The table below lists the refractive index at 589 nm and band gap of 14 crystals of four elements, as I calculated them with mBJ in VASP 6.6.1. All calculations start from structures that I relaxed earlier with r2SCAN. No calculation was needed for the mean atomic mass, since the formula fixes it.

```
crystal,structure,refractive index at 589 nm,band gap (eV),mean atomic mass (u)
Ba2PdPbO4,I4/mmm,3.566,0.00,81.5
MgAg2GeSe4,I-4,2.969,1.54,78.6
Ga2TeSeS,Cc,2.650,2.61,75.6
CaAu2SiS4,I222,2.481,1.79,73.8
ZrTiPb2O6,P4/mmm,2.536,2.41,64.9
AlGa4In3P8,Pm,3.119,1.78,56.1
TaNbIn2O8,P2,2.050,4.50,52.6
CaAg2SiS4,I222,2.431,1.60,51.5
Y2TaNbO8,P2,2.084,4.34,48.3
AlGa4In3N8,Pm,2.434,1.87,47.6
Mg4ZnHgO6,P-3m1,1.982,2.00,38.3
Mg4ZnCdO6,P-3m1,1.726,3.70,30.9
LuScC3N6,Cm,2.228,3.06,30.9
YScC3N6,Cm,2.237,3.07,23.1
```

Of the crystals listed, Ba2PdPbO4 has the highest refractive index at 589 nm (3.566) and Mg4ZnCdO6 the lowest refractive index at 589 nm (1.726). In most pairs of crystals, the one with the higher mean atomic mass also has the higher refractive index at 589 nm. I note TaNbIn2O8 and AlGa4In3N8 as one departure from the rule. The mean atomic mass of TaNbIn2O8 (52.6 u) is higher than that of AlGa4In3N8 (47.6 u), and still its refractive index at 589 nm, 2.050, is lower than 2.434.